For 15 crystals that contain boron, the volume per atom and band gap were calculated with AM05, using ABINIT, and are collected in the table.

| crystal | volume per atom (Å³) | band gap (eV) |
|---|---|---|
| SrB6 (Pm-3m) | 10.420 | 0.00 |
| NbB2 (P6/mmm) | 9.065 | 0.00 |
| ZrB2 (P6/mmm) | 10.049 | 0.00 |
| BN (WC type) | 5.770 | 0.00 |
| InBSbP (P3m1) | 21.496 | 0.24 |
| GaBSbP (P3m1) | 19.007 | 0.63 |
| AlBSbP (P3m1) | 19.334 | 0.64 |
| AlInBN3 (P3m1) | 10.477 | 1.07 |
| BP (zinc blende) | 11.565 | 1.13 |
| BN (rock salt) | 5.258 | 1.36 |
| BN (NiAs type) | 5.327 | 1.62 |
| YAlBN3 (P3m1) | 11.121 | 1.65 |
| ScAlBN3 (P3m1) | 10.104 | 2.68 |
| BN (zinc blende) | 5.853 | 4.35 |
| BN (wurtzite) | 5.869 | 5.03 |

The band gap decreases steadily down the group in the series AlBSbP 0.64 eV, GaBSbP 0.63 eV, InBSbP 0.24 eV, in which only one element is varied. The volume per atom and the band gap do not appear to be related in any clear way here. Averaged over the 8 crystals that contain nitrogen, the band gap is 2.22 eV. The remaining crystals average 0.38 eV.

The band gaps from AM05 are usually smaller than the measured values.